The electron affinity and minimum direct gap shown below for 17 films that contain aluminium were calculated with PBEsol, with every run done in CP2K. Before these calculations, all structures were relaxed with a different method, r2SCAN.

| crystal | crystal structure | film | electron affinity (eV) | minimum direct gap (eV) |
|---|---|---|---|---|
| AlGa4Sb2As3(11-20) | R3m | 6.2 Å | 4.7 | 0.280 |
| Al3SbPN(010) | Cm | 5.4 Å | 4.7 | 0.503 |
| AlInCu2O4(10-10) | P-3m1 | 13.3 Å | 4.7 | 0.577 |
| AlGaIn3P5(11-20) | R3m | 6.1 Å | 4.8 | 0.685 |
| Al4GaSb5(100) | Imm2 | 8.7 Å | 4.2 | 0.707 |
| Al2B3As5(100) | C2 | 8.2 Å | 3.7 | 0.777 |
| Al2SbAs(11-20) | P3m1 | 6.3 Å | 4.5 | 0.921 |
| Al2InSb3(100) | I-4m2 | 4.4 Å | 3.8 | 1.184 |
| Al2PN(11-20) | R3m | 6.9 Å | 4.1 | 1.317 |
| Al2GaAs2P(11-20) | P3m1 | 7.9 Å | 4.1 | 1.379 |
| Al2In3As3P2(11-20) | R3m | 8.3 Å | 4.1 | 1.401 |
| AlGa2In2P5(010) | Cm | 7.9 Å | 4.1 | 1.493 |
| AlAs(110) | zinc blende | 4.0 Å | 3.8 | 2.115 |
| AlGaAsN(11-20) | R3m | 3.6 Å | 3.6 | 2.293 |
| NbAlO4(001) | C2/m | 18.5 Å | 3.8 | 3.252 |
| Li5AlO4(010) | Pmmn | 9.6 Å | 1.7 | 3.263 |
| LaAlO3(11-20) | R-3c | 10.7 Å | 2.7 | 3.545 |

At the two ends of the minimum direct gap range stand LaAlO3(11-20), at the top with 3.545 eV, and AlGa4Sb2As3(11-20), at the bottom with 0.280 eV. In this set, a larger minimum direct gap generally comes with a smaller electron affinity, although the relation is not strict.

Compare AlGa2In2P5(010) and Al2B3As5(100). The minimum direct gap of AlGa2In2P5(010) (1.493 eV) is larger than that of Al2B3As5(100) (0.777 eV), but the electron affinity of AlGa2In2P5(010) (4.1 eV) is larger than that of Al2B3As5(100) (3.7 eV). The tendency fails for Al2In3As3P2(11-20) and Al2InSb3(100) as well. Although Al2In3As3P2(11-20) is the one with the larger minimum direct gap, at 1.401 eV versus 1.184 eV, its electron affinity of 4.1 eV is larger than the 3.8 eV of Al2InSb3(100). NbAlO4(001) and Li5AlO4(010) have nearly the same minimum direct gap (3.252 eV and 3.263 eV), but their electron affinity differs clearly: 3.8 eV against 1.7 eV.